Crystals that contain zinc, computed mean nearest-neighbour distance and density

For 14 crystals that contain zinc, mean nearest-neighbour distance and density were calculated with SevenNet-0, using SevenNet. The results are tabulated below. The mean atomic mass column comes from the chemical formula, not from the calculations.

| crystal | structure | mean atomic mass (u) | mean nearest-neighbour distance (Å) | density (g/cm³) |
|---|---|---|---|---|
| ZnGeO3 | C2/m | 37 | 1.82 | 5.28 |
| ZnSiN2 | Pna2_1 | 30 | 1.83 | 4.76 |
| LiNbZnO4 | P4_122 | 33 | 1.96 | 4.70 |
| Mn2ZnO4 | I4_1/a | 34 | 1.97 | 5.05 |
| Zn3Cd2O5 | R3m | 50 | 2.04 | 5.88 |
| ZnIn6SnN8 | P3m1 | 62 | 2.11 | 6.56 |
| Mg5ZnO6 | Cmmm | 24 | 2.12 | 4.02 |
| Zn3P2 | P4_2/nmc | 52 | 2.37 | 4.53 |
| ZnIn2S4 | spinel | 60 | 2.47 | 4.53 |
| ZnHgSeS | P3m1 | 94 | 2.49 | 6.21 |
| Mn3Zn4Cu | Im-3m | 61 | 2.61 | 7.43 |
| EuZn2Ge2 | I4/mmm | 86 | 2.71 | 7.01 |
| SmZnSi | P4/nmm | 81 | 2.77 | 6.66 |
| Zn2CdSb2 | P-42m | 97 | 2.79 | 5.84 |

As a rule, the mean nearest-neighbour distance is larger in crystals whose mean atomic mass is higher. The tendency does not hold for ZnGeO3 and Mg5ZnO6. Despite a higher mean atomic mass (37 u against 24 u), ZnGeO3 has a smaller mean nearest-neighbour distance, 1.82 Å against 2.12 Å.

The same break in the trend shows for ZnIn6SnN8 and Zn3P2. The mean atomic mass of ZnIn6SnN8 is higher, 62 u against 52 u, while its mean nearest-neighbour distance (2.11 Å) is smaller than that of Zn3P2 (2.37 Å). Of all entries, Zn2CdSb2 shows the largest mean nearest-neighbour distance (2.79 Å) and ZnGeO3 the smallest (1.82 Å).